### The volume per atom and effective electron mass of crystals that contain selenium

Using r2SCAN calculations run in GPAW, the volume per atom and effective electron mass were determined for 6 crystals that contain selenium. The results are shown below.

```
crystal            volume per atom (Å³)  electron mass (mₑ)
CsAuSe (Cmcm)                    36.926                0.37
ZrSnSe2S2 (P-4)                  31.091                0.65
Al2CdSe4 (I-4)                   26.039                0.21
CaBeSeS (P3m1)                   23.374                0.31
ZnSe (wurtzite)                  22.575                0.13
Be3HgSe2S2 (Pmm2)                18.397                0.30
```

Of the crystals listed, CsAuSe has the largest volume per atom (36.926 Å³), while the smallest volume per atom belongs to Be3HgSe2S2 (18.397 Å³). Sorting the crystals by volume per atom reveals a general tendency for the effective electron mass to be larger where the volume per atom is larger. A counterexample is provided by CsAuSe, whose volume per atom of 36.926 Å³ is larger than the 31.091 Å³ of ZrSnSe2S2, while its effective electron mass of 0.37 mₑ is smaller than that of ZrSnSe2S2, which is 0.65 mₑ. Calculations of this kind do not show whether all of these crystals can actually be made, and some of them exist only on paper.